### Table of mean nearest-neighbour distance and density for crystals of space group I4/mcm

For 7 crystals of space group I4/mcm I computed the mean nearest-neighbour distance and density using r2SCAN as implemented in VASP 6.6.1. The values are collected below. The mean atomic mass is not a result of the calculations. It follows directly from the formula.

| crystal | mean nearest-neighbour distance (Å) | mean atomic mass (u) | density (g/cm³) |
|---|---|---|---|
| Ta2Rh | 2.66 | 154.9 | 15.108 |
| Ta5Ge3 | 2.63 | 140.3 | 14.097 |
| WBi2 | 2.96 | 200.6 | 13.909 |
| WSb2 | 2.88 | 142.5 | 11.283 |
| WAs2 | 2.56 | 111.2 | 10.991 |
| WP2 | 2.34 | 81.9 | 9.333 |
| AlInTe2 | 2.83 | 99.3 | 5.262 |

Ta2Rh has the highest density in the table, 15.108 g/cm³, and AlInTe2 the lowest, 5.262 g/cm³. As a rule, a higher mean atomic mass goes with a higher density in this table. An exception I find is WBi2, whose mean atomic mass (200.6 u) is higher than that of Ta2Rh (154.9 u) while its density (13.909 g/cm³) is lower than that of Ta2Rh (15.108 g/cm³). WBi2 is less dense than Ta2Rh despite its heavier atoms, because each atom occupies more volume (23.9 Å³ against 17.0 Å³).